## Films that contain phosphorus compared by band gap, ionisation energy and electron affinity

The table lists the band gap, ionisation energy and electron affinity of 6 films that contain phosphorus, calculated with PBEsol+D3(BJ) in PySCF 2.15.1. We use crystal structures that PBEsol relaxed beforehand.

| crystal | crystal structure | film | band gap (eV) | ionisation energy (eV) | electron affinity (eV) |
|---|---|---|---|---|---|
| Al2AsP(11-20) | R3m | 17.7 Å | 0.885 | 5.384 | 4.50 |
| InP(110) | zinc blende | 16.6 Å | 0.964 | 5.182 | 4.22 |
| Al2In3As2P3(11-20) | R3m | 8.2 Å | 1.243 | 5.410 | 4.17 |
| Al3In2P5(11-20) | R3m | 8.0 Å | 1.287 | 5.580 | 4.29 |
| AlP(110) | zinc blende | 7.7 Å | 1.328 | 5.998 | 4.67 |
| AlGa2P3(100) | I-4m2 | 3.9 Å | 1.992 | 5.780 | 3.79 |

Of all entries, AlGa2P3(100) has the largest band gap, at 1.992 eV, and Al2AsP(11-20) the smallest band gap, at 0.885 eV. Crystals with a higher ionisation energy mostly have a larger band gap as well. Al2AsP(11-20) runs against this tendency: its ionisation energy is higher than that of InP(110) (5.384 eV against 5.182 eV), yet its band gap is smaller (0.885 eV against 0.964 eV).